**Table of density of states near the Fermi level, distance to the site's neighbours and change in volume per atom for point defects in crystals that contain germanium**

The values in the table are computed ones: the density of states near the Fermi level, distance to the site's neighbours and change in volume per atom of 10 point defects in crystals that contain germanium, from r2SCAN runs in the unnamed plane-wave code.

```
crystal,crystal structure,defect,DOS within 0.4 eV of the Fermi level (states/eV per atom),mean distance to neighbours (Å),change in volume (%)
Si6GeC5,Pmm2,16.7% Ga,0.2,1.9926,2.33
HfWGeC,R3m,"N-doped, cell of 28 atoms",0.3,2.2266,-0.22
Si3Ge2C,Cm,12.5% As,0.1,2.3940,0.26
Ge3Sn,Fmm2,"Ga-doped, cell of 32 atoms",0.1,2.4804,-1.54
NiPdSiGe,P2_1,"Pt-doped, cell of 32 atoms",0.3,2.6248,1.76
W3MoSi4Ge4,I4mm,12.5% In,0.2,2.7551,2.67
V3Ge,Pm-3n,4.17% Mo,1.1,2.7716,0.55
GeSn,P3m1,"Sb-doped, cell of 24 atoms",0.1,2.7807,0.84
Ta2SiGe,Imm2,"Sb-doped, cell of 32 atoms",0.4,2.9495,1.85
Y3Ge5,P-62c,"Lu-doped, cell of 32 atoms",0.3,3.0863,-0.50
```

The largest change in volume per atom belongs to W3MoSi4Ge4 with 12.5% In (2.67 %), the smallest change in volume per atom to Ga-doped Ge3Sn (-1.54 %). Taken side by side, the density of states near the Fermi level and the change in volume per atom of these crystals scatter without a clear pattern.